## Density of states near the Fermi level and work function across films with (001) faces

The table lists density of states near the Fermi level and work function for 17 films with (001) faces, calculated with r2SCAN in VASP 6.6.1. The underlying structures come from a prior relaxation with PBEsol.

| crystal | crystal structure | film | DOS within 0.2 eV of the Fermi level (states/eV per atom) | work function (eV) |
|---|---|---|---|---|
| VO2(001) | P4_2/mnm | 5.6 Å | 0.38 | 5.12 |
| VNi2(001) | Immm | 3.8 Å | 1.84 | 4.99 |
| PtSi(001) | Pnma | 11.8 Å | 0.25 | 4.82 |
| NiSi(001) | – | 9 Å, Ni at the surface | 0.30 | 4.80 |
| PdSi(001) | P2_13 | 9.7 Å | 0.33 | 4.66 |
| CoNiSiGe(001) | P2_1/m | 11.7 Å | 0.43 | 4.59 |
| PaC2(001) | – | 9 Å, C at the surface | 0.70 | 4.43 |
| VC(001) | rock salt | 14.4 Å | 0.55 | 4.26 |
| Al2Cu(001) | P2/m | 13.2 Å | 0.33 | 4.19 |
| Al5Co(001) | P2/m | 6.5 Å | 0.57 | 4.14 |
| Ti2Zn(001) | I4/mmm | 21.4 Å | 1.08 | 3.98 |
| TiSiGe(001) | P2/c | 8.6 Å | 0.63 | 3.91 |
| LaC2(001) | I4/mmm | 13.1 Å | 0.33 | 3.88 |
| LuBi(001) | rock salt | 9.2 Å | 0.09 | 3.75 |
| TiSi2(001) | Fddd | 8.5 Å | 0.68 | 3.69 |
| CaSi(001) | Cmcm | 5.8 Å | 1.08 | 3.56 |
| Hf2TiC3(001) | Immm | 9.6 Å | 0.21 | 3.25 |

There is no evident relation between the density of states near the Fermi level and the work function among the crystals listed. The mean density of states near the Fermi level is 0.92 states/eV per atom for the 3 crystals that contain vanadium and 0.50 states/eV per atom for the remainder. The density of states near the Fermi level is highest for VNi2(001), at 1.84 states/eV per atom, and lowest for LuBi(001), at 0.09 states/eV per atom.